We ran PBE+D4 calculations in VASP on 11 crystals that contain tantalum, and what you see in the table are the resulting density and volume per atom. The mean atomic mass column is just worked out from the formula of each crystal.

| crystal | structure | mean atomic mass (u) | density (g/cm³) | volume per atom (Å³) |
|---|---|---|---|---|
| Ta4O | P4/mmm | 147.96 | 15.9 | 15.5 |
| TaN | rock salt | 97.48 | 15.2 | 10.6 |
| TaN | NiAs type | 97.48 | 15.0 | 10.8 |
| TaN | P6/mmm | 97.48 | 14.1 | 11.5 |
| TaTe | CsCl type | 154.27 | 13.2 | 19.4 |
| TaSi2 | P6_222 | 79.04 | 9.2 | 14.3 |
| TaSe2 | CdI2 type | 112.96 | 8.7 | 21.4 |
| TaS2 | P6_3/mmc | 81.69 | 7.1 | 19.0 |
| TaS2 | CdI2 type | 81.69 | 7.1 | 19.0 |
| Ta3Au2AsO13 | P1 | 64.19 | 7.0 | 15.2 |
| KTaO3 | cubic perovskite | 53.61 | 6.9 | 12.9 |

For density, the two ends are Ta4O at 15.9 g/cm³ and KTaO3 at 6.9 g/cm³. So mean atomic mass and density tend to rise together, and a higher mean atomic mass generally means a higher density.

If you compare TaTe with TaN (rock salt), it goes against the trend. TaTe has the higher mean atomic mass (154.27 u against 97.48 u), and still its density (13.2 g/cm³) is lower than that of TaN (rock salt) (15.2 g/cm³). For TaTe, the atoms are heavier than for TaN (rock salt), yet the density is lower. Since density is mean atomic mass over volume per atom, the larger volume per atom of TaTe (19.4 Å³ compared with 10.6 Å³) accounts for this. Going by the trend, TaSe2 has the higher mean atomic mass, 112.96 u against 97.48 u for TaN (NiAs type), so one would expect the usual ordering in density. It does not hold here either, since 8.7 g/cm³ for TaSe2 is lower than 15.0 g/cm³ for TaN (NiAs type). The density of TaSe2 is lower than that of TaN (NiAs type), even with heavier atoms. That comes down entirely to space: the volume per atom is 21.4 Å³ for TaSe2 and 10.8 Å³ for TaN (NiAs type).